The table below lists density, formation energy and volume per atom for 19 crystals of space group I4/mcm, all calculated with PBEsol in GPAW 26.7.0.

```
crystal   density (g/cm³)  formation energy (eV/atom)  volume per atom (Å³)
Co2Pd                 9.4                        0.48                 13.23
CuIr2                18.4                        0.45                 13.46
In2Cu                 8.5                       -0.04                 19.05
GeS2                  4.1                       -0.09                 18.49
RhPb2                13.2                       -0.11                 21.63
Zr2Fe                 7.3                       -0.19                 17.96
GaInTe2               6.5                       -0.19                 28.10
Al2Au                 8.0                       -0.24                 17.32
Zr2Al                 5.7                       -0.32                 20.35
Zr2Ni                 7.6                       -0.36                 17.65
PdSi                  5.8                       -0.41                 19.32
Zr2Ga                 7.1                       -0.50                 19.75
NbV4Si3               5.9                       -0.57                 13.45
V5SiB2                5.7                       -0.73                 11.00
NaInSe2               5.0                       -0.78                 24.55
Cs3ZnBr5              4.2                       -1.68                 37.85
RbAgF3                5.1                       -1.85                 16.40
Cs3MgBr5              3.9                       -1.85                 38.79
CaZrO3                4.6                       -3.33                 12.95
```

Of all entries, Co2Pd shows the highest formation energy, 0.48 eV/atom, and CaZrO3 the lowest, -3.33 eV/atom. There is a tendency for formation energy and density to rise together: where the formation energy is higher, the density is usually higher too. Compare GeS2 with Zr2Ga: GeS2 has the higher formation energy, -0.09 eV/atom against -0.50 eV/atom, while its density of 4.1 g/cm³ is lower than the 7.1 g/cm³ of Zr2Ga.